The change in volume per atom and density of states near the Fermi level shown for these 9 point defects in crystals that contain silicon are calculated values, obtained with PBEsol in GPAW.

| crystal | crystal structure | defect | change in volume (%) | DOS within 0.4 eV of the Fermi level (states/eV per atom) |
|---|---|---|---|---|
| Si3C | R-3m | S-doped, cell of 32 atoms | 6.238 | 0.14 |
| Si2Ge3Sn | P3m1 | 16.7% Sb | 4.862 | 0.28 |
| SiGe7 | R3 | 7.14% Sb | 3.231 | 0.30 |
| TiSi2 | Cmcm | 25% Ge | 3.053 | 0.30 |
| Si6Ge5Sn | P3m1 | 16.7% Al | 1.843 | 0.15 |
| TiTaMo2Si8 | C222 | 12.5% Ga | 1.367 | 0.39 |
| Y5Si3 | P6_3/mcm | 8.33% Bi | 1.357 | 0.68 |
| Si7C | P-43m | Ge-doped, cell of 32 atoms | 0.536 | 0.10 |
| WSiGe | I4mm | 20% V | −0.953 | 0.26 |

Knowing the density of states near the Fermi level of a crystal here says little about its change in volume per atom. Of all the crystals listed, S-doped Si3C has the largest change in volume per atom (6.238 %) and WSiGe with 20% V the smallest change in volume per atom (−0.953 %).